### A table of band gap and mean nearest-neighbour distance for films that contain mercury

We report the band gap and mean nearest-neighbour distance of 9 films that contain mercury, calculated at the LDA level with VASP 6.6.1.

```
crystal           crystal structure                     film  band gap (eV)  mean nearest-neighbour distance (Å)
In2Hg3Pd5(110)                    –  11 Å, In at the surface          0.000                                 2.79
Zn2Hg3Pd5(110)                    –  11 Å, Zn at the surface          0.000                                 2.68
CdHgTeS(11-20)                 P3m1                    4.3 Å          1.795                                 2.50
HgZnTe2(11-20)                  R3m                    8.8 Å          1.077                                 2.62
Hg2AsI(11-20)                   R3m                    4.5 Å          1.955                                 2.58
LiHg3(0001)                P6_3/mmc                    7.1 Å          0.000                                 3.01
HgPd(110)                    P4/mmm                    8.5 Å          0.000                                 2.77
CdHgAsI(11-20)                  R3m                    8.9 Å          1.139                                 2.60
ZnCd2Hg3Te6(010)                 Cm                   13.5 Å          0.833                                 2.69
```

- Among all entries, LiHg3(0001) has the largest mean nearest-neighbour distance at 3.01 Å, while CdHgTeS(11-20) has the smallest at 2.50 Å.
- The data show a tendency for mean nearest-neighbour distance to be smaller where band gap is larger.
- This does not hold for Hg2AsI(11-20) and CdHgTeS(11-20): Hg2AsI(11-20) has the larger band gap (1.955 eV against 1.795 eV), but its mean nearest-neighbour distance is larger (2.58 Å against 2.50 Å).